Calculated values (MACE-MPA-0, MACE) of the change in volume per atom and distance to the site's neighbours for 15 point defects in crystals that contain nickel follow.

\begin{tabular}{lrrrr}
\hline
crystal & crystal structure & defect & change in volume (\%) & mean distance to neighbours (Å) \\
\hline
Ni3Pb2S2 & R-3m & 12.5\% P & 0.3 & 2.2018 \\
CoNi2Si6 & Immm & Fe-doped, cell of 36 atoms & 0.1 & 2.3243 \\
MnNiP & P-62m & 11.1\% Se & 2.4 & 2.4019 \\
NiSi & Pnma & 12.5\% Fe & -0.5 & 2.4696 \\
CoNiSi4 & Pmmn & Pd-doped, cell of 24 atoms & 3.0 & 2.4867 \\
NiCu & R-3m & 25\% Li & 0.9 & 2.5313 \\
Fe8CoNi7 & P2/m & 14.3\% Cu & 0.5 & 2.5394 \\
Fe2Ni9Pt & Cmmm & 11.1\% Al & 1.8 & 2.5478 \\
NiAs2 & Pnnm & 12.5\% Al & 3.0 & 2.5587 \\
Ni2Pt & P-3m1 & 12.5\% Ag, −3\% biaxial strain in the (0001) plane & 3.3 & 2.6368 \\
NiPtSi2 & Pmn2\_1 & 25\% Pd, −3.6\% biaxial strain in the (010) plane & 1.7 & 2.6490 \\
Mn3Ni3AsP2 & P-6 & 25\% Bi & 9.3 & 2.6717 \\
ZrNi & Cmcm & Hf-doped, cell of 24 atoms & -0.2 & 2.7030 \\
In2Ni3S2 & R-3m & Cd-doped, cell of 28 atoms & 0.0 & 2.8236 \\
LaNi5 & P6/mmm & 25\% K & 0.3 & 3.1131 \\
\hline
\end{tabular}

Of all entries, LaNi5 with 25% K has the largest distance to the site's neighbours, at 3.1131 Å, and Ni3Pb2S2 with 12.5% P the smallest, at 2.2018 Å. No clear link between distance to the site's neighbours and change in volume per atom appears here.